# Crystals that contain arsenic: density and volume per atom

The table lists density and volume per atom for 19 crystals that contain arsenic, calculated with PBEsol in VASP. Mean atomic mass comes from the formula, not from the calculations.

| crystal | structure | mean atomic mass (u) | density (g/cm³) | volume per atom (Å³) |
|---|---|---|---|---|
| ScTaInAs | Pmmn | 103.91 | 8.5 | 20.34 |
| NbAs2PI2 | Imm2 | 87.92 | 5.5 | 26.44 |
| GaInAs2 | Pmn2_1 | 83.60 | 5.5 | 25.35 |
| Ga5SbAs4 | Cm | 77.01 | 5.4 | 23.78 |
| Mo2AsP | Pmm2 | 74.45 | 8.2 | 15.00 |
| Al7Ga2InSb6As4 | Pm | 73.67 | 4.5 | 27.05 |
| ZnGeAs2 | I-42d | 71.96 | 5.3 | 22.43 |
| Si3GeSn2As8 | Pm | 70.98 | 4.8 | 24.55 |
| Al2Ga4SbAs5 | P3m1 | 69.10 | 4.8 | 23.75 |
| Ni2AsBr | P-6m2 | 68.05 | 7.2 | 15.74 |
| TaBi2AsO8 | P2/c | 66.82 | 7.4 | 14.96 |
| Ga3Sb3As2N4 | P3m1 | 65.03 | 5.8 | 18.50 |
| Al3Ga2SbAs4 | I-4m2 | 64.18 | 4.4 | 24.07 |
| Ga2AsP | Cmm2 | 61.34 | 4.8 | 21.32 |
| Al3SbAs2 | C222_1 | 58.76 | 3.9 | 24.90 |
| Zn2Si2SbAsP2 | P1 | 55.70 | 4.4 | 21.26 |
| Ga4B2SbAsP4 | C222 | 51.76 | 4.7 | 18.48 |
| Al3InAs2P2 | Amm2 | 50.94 | 3.7 | 22.82 |
| Al10Sb3As2P5 | Pm | 46.99 | 3.3 | 23.36 |

The mean atomic mass and the density tend to increase together across the table. Counterexample: Al7Ga2InSb6As4, mean atomic mass 73.67 u, density 4.5 g/cm³, against Ga3Sb3As2N4, mean atomic mass 65.03 u, density 5.8 g/cm³. The mean atomic mass is higher for Al7Ga2InSb6As4, the density lower. Al7Ga2InSb6As4 is less dense than Ga3Sb3As2N4 despite its heavier atoms, because each atom takes up more room: 27.05 Å³ compared with 18.50 Å³. With density equal to mean atomic mass over volume per atom, that fully accounts for the result. The density ranges from 3.3 g/cm³ for Al10Sb3As2P5 to 8.5 g/cm³ for ScTaInAs.